## Point defects in crystals that contain oxygen: maximum atomic spin moment and maximum gap near the Fermi level

The table lists maximum atomic spin moment and maximum gap near the Fermi level for 8 point defects in crystals that contain oxygen, all computed with r2SCAN+rVV10 in the unnamed plane-wave code. The structures were relaxed with r2SCAN beforehand.

| crystal | crystal structure | defect | max. spin moment of an atom (μB) | max. gap near the Fermi level (eV) |
|---|---|---|---|---|
| Al5HO8 | P6_3mc | Si-doped, cell of 28 atoms | 0.161 | 3.430 |
| MgGaInO4 | R3m | Cd-doped, cell of 28 atoms | 0.171 | 2.210 |
| Ta3VO10 | Amm2 | Hf-doped, cell of 42 atoms | 0.235 | 1.925 |
| Y2TaNbO8 | C2 | Br-doped, cell of 24 atoms | 0.364 | 2.998 |
| BiVO4 | I4_1/a | close pair of Cl dopants, cell of 24 atoms | 1.351 | 1.609 |
| Ni2SiO4 | spinel | N-doped, cell of 28 atoms | 1.680 | 1.097 |
| SrSnO3 | Imma | Fe-doped, cell of 30 atoms | 3.425 | 0.733 |
| CrFeO3 | R-3 | Ni-doped, cell of 40 atoms | 3.765 | 0.838 |

The maximum gap near the Fermi level ranges from 0.733 eV for Fe-doped SrSnO3 to 3.430 eV for Si-doped Al5HO8. A larger maximum atomic spin moment usually goes with a smaller maximum gap near the Fermi level. Br-doped Y2TaNbO8 breaks the pattern relative to Cd-doped MgGaInO4, with a larger maximum atomic spin moment (0.364 μB vs 0.171 μB) but a larger maximum gap near the Fermi level (2.998 eV vs 2.210 eV).